Computed values of the lattice parameter a and density are given for 7 crystals of space group Pm-3m that contain oxygen. We used optB86b-vdW within VASP. Unlike the other columns, the mean atomic mass comes from the formula.

<table>
<tr><th>crystal</th><th>mean atomic mass (u)</th><th>a (Å)</th><th>density (g/cm³)</th></tr>
<tr><td>Sr3SnO</td><td>79.5</td><td>5.12</td><td>4.91</td></tr>
<tr><td>SnPb3O</td><td>151.3</td><td>5.03</td><td>9.88</td></tr>
<tr><td>Ca3SnO</td><td>51.0</td><td>4.79</td><td>3.84</td></tr>
<tr><td>Y3InO</td><td>79.5</td><td>4.74</td><td>6.18</td></tr>
<tr><td>Y3AlO</td><td>61.9</td><td>4.70</td><td>4.96</td></tr>
<tr><td>Y3GaO</td><td>70.5</td><td>4.67</td><td>5.76</td></tr>
<tr><td>Na3ClO</td><td>24.1</td><td>4.49</td><td>2.21</td></tr>
</table>

We observe a positive trend between the lattice parameter a and the mean atomic mass. Exceptions may occur. Compare Ca3SnO with Y3GaO. The lattice parameter a is larger for Ca3SnO (4.79 Å against 4.67 Å). The mean atomic mass is lower for Ca3SnO (51.0 u against 70.5 u). Among these crystals, the lattice parameter a is largest for Sr3SnO (5.12 Å). It is smallest for Na3ClO (4.49 Å).